The following table gives calculated values for 12 sheets that contain sulfur. The ionisation energy, electron affinity and minimum direct gap were computed with SCAN, and all runs were performed with VASP 6.6.1. The structures used here were relaxed beforehand with PBEsol.

| crystal | ionisation energy (eV) | electron affinity (eV) | minimum direct gap (eV) |
|---|---|---|---|
| Sn2SeS | 4.363 | 3.2 | 1.2 |
| Ge2SeS | 4.434 | 3.2 | 1.2 |
| SnS | 4.590 | 3.0 | 1.6 |
| W2MoS6 | 5.981 | 4.0 | 2.0 |
| BiSbS3 | 6.017 | 5.2 | 1.1 |
| WMoS4 | 6.017 | 4.1 | 1.9 |
| ZrPtS4 | 6.208 | 5.1 | 1.4 |
| PtSnS4 | 6.372 | 4.8 | 2.1 |
| Hf4TiSnS12 | 6.622 | 5.9 | 0.8 |
| Hf4PtSnS12 | 6.633 | 5.0 | 1.7 |
| Hf2TiSnS8 | 6.636 | 5.7 | 1.2 |
| GeSnS4 | 6.774 | 5.5 | 1.4 |

At the upper end of the range, GeSnS4 reaches an ionisation energy of 6.774 eV. At the lower end stands Sn2SeS, with 4.363 eV. In general, the higher the ionisation energy, the larger the electron affinity, with some exceptions. The comparison of PtSnS4 with BiSbS3 runs against this tendency. Although the ionisation energy of PtSnS4 is higher, at 6.372 eV compared with 6.017 eV, its electron affinity of 4.8 eV is smaller than the 5.2 eV of BiSbS3. The 3 crystals that contain hafnium have a mean ionisation energy of 6.630 eV, compared with 5.640 eV for the others. W2MoS6 and BiSbS3 show that a similar ionisation energy need not imply a similar electron affinity: their ionisation energies are 5.981 eV and 6.017 eV, their electron affinities 4.0 eV and 5.2 eV.